Worked example: Young's modulus, elastic constant C33 and density of states near the Fermi level of crystals of two elements

Using PBE as implemented in GPAW 26.7.0, the Young's modulus, elastic constant C33 and density of states near the Fermi level were calculated for 10 crystals of two elements. The results are shown below.

| crystal | Young's modulus (GPa) | C33 (GPa) | DOS within 0.2 eV of the Fermi level (states/eV per atom) |
|---|---|---|---|
| ZnPd (P4/mmm) | 131.7 | 161 | 0.22 |
| ZnCd (WC type) | 31.4 | 41 | 0.27 |
| TaSi2 (I4/mmm) | 335.5 | 409 | 0.28 |
| TaB2 (P6/mmm) | 496.7 | 456 | 0.34 |
| Li2Ag (P6/mmm) | 35.8 | 100 | 0.34 |
| WP (WC type) | 355.0 | 514 | 0.40 |
| VB2 (P6/mmm) | 559.3 | 477 | 0.42 |
| Li2La (P6/mmm) | 29.1 | 43 | 1.05 |
| FeSe (NiAs type) | 92.6 | 153 | 1.10 |
| NiRu2 (CdI2 type) | 340.5 | 492 | 1.44 |

As a rule, the elastic constant C33 and the Young's modulus rise together here, although the rule need not hold for every pair. A case that runs against it is WP, whose elastic constant C33 of 514 GPa exceeds the 477 GPa of VB2, while its Young's modulus of 355.0 GPa is lower than the value for VB2, 559.3 GPa.